Results for crystals of space group Cm that contain nitrogen: effective hole mass and mean nearest-neighbour distance

The table below lists the effective hole mass and mean nearest-neighbour distance of 11 crystals of space group Cm that contain nitrogen, which I calculated with PBEsol in Quantum ESPRESSO 7.5.

```
crystal,hole mass (mₑ),mean nearest-neighbour distance (Å)
GaInB2N4,0.69,1.6997
TiSiN2O,1.52,1.7213
NaLiSi4N6,2.32,1.7981
MgGe2SnN4,0.80,1.9098
Al4GaInN6,0.74,1.9144
Al3Ga2InN6,0.58,1.9196
AlGa2In3N6,0.26,1.9680
GaInN2,0.17,1.9951
Al2PN,0.45,2.0291
AlGaIn4N6,0.25,2.0315
Sc2Al3In2N7,0.53,2.0648
```

If we sort the table by effective hole mass, GaInN2 comes at one end with 0.17 mₑ and NaLiSi4N6 at the other with 2.32 mₑ. If I compare two crystals from the table, the one with the larger effective hole mass more often than not has the smaller mean nearest-neighbour distance. I would point to Sc2Al3In2N7 and GaInN2 as a case that goes against this. Although Sc2Al3In2N7 has the larger effective hole mass (0.53 mₑ, compared with 0.17 mₑ), its mean nearest-neighbour distance (2.0648 Å) is larger than that of GaInN2 (1.9951 Å). Another exception I want to point out is NaLiSi4N6 against GaInB2N4: NaLiSi4N6 has the larger effective hole mass (2.32 mₑ versus 0.69 mₑ), but its mean nearest-neighbour distance of 1.7981 Å is larger than the 1.6997 Å of GaInB2N4. The 7 crystals that contain indium have a mean effective hole mass of 0.46 mₑ, the others one of 1.27 mₑ.